**Results for point defects in crystals that contain tellurium: density of states near the Fermi level and distance to the site's neighbours**

We calculate density of states near the Fermi level and distance to the site's neighbours for 9 point defects in crystals that contain tellurium with r2SCAN+rVV10, running VASP, and list the results below.

| crystal | crystal structure | defect | DOS within 0.4 eV of the Fermi level (states/eV per atom) | mean distance to neighbours (Å) |
|---|---|---|---|---|
| Sc2GeTe4 | R3m | 6.25% P | 0.225 | 2.45 |
| Ge2Sb2Te5 | P-3m1 | Au-doped, cell of 36 atoms | 0.197 | 2.66 |
| Ta2Ag2Te3S3 | Amm2 | 16.7% As | 0.227 | 2.68 |
| SiTe2 | CdI2 type | 11.1% Au | 0.342 | 2.77 |
| W4Te5Se3 | Pm | 20% Sb | 0.336 | 2.79 |
| Te | P4/mmm | 12.5% Se | 0.526 | 3.11 |
| Sn3Te4 | R-3m | Bi-doped, cell of 28 atoms | 0.462 | 3.14 |
| Sb2Te3 | Immm | 8.33% Bi | 0.564 | 3.16 |
| GaGe2BiTe5 | P3m1 | 5% Br | 0.321 | 3.20 |

The distance to the site's neighbours spans from 2.45 Å for Sc2GeTe4 with 6.25% P to 3.20 Å for GaGe2BiTe5 with 5% Br. The density of states near the Fermi level and the distance to the site's neighbours tend to rise together here: a higher density of states near the Fermi level usually comes with a larger distance to the site's neighbours. Te with 12.5% Se and GaGe2BiTe5 with 5% Br do not fit the tendency. With the higher density of states near the Fermi level (0.526 states/eV per atom against 0.321 states/eV per atom), Te with 12.5% Se still has the smaller distance to the site's neighbours (3.11 Å against 3.20 Å).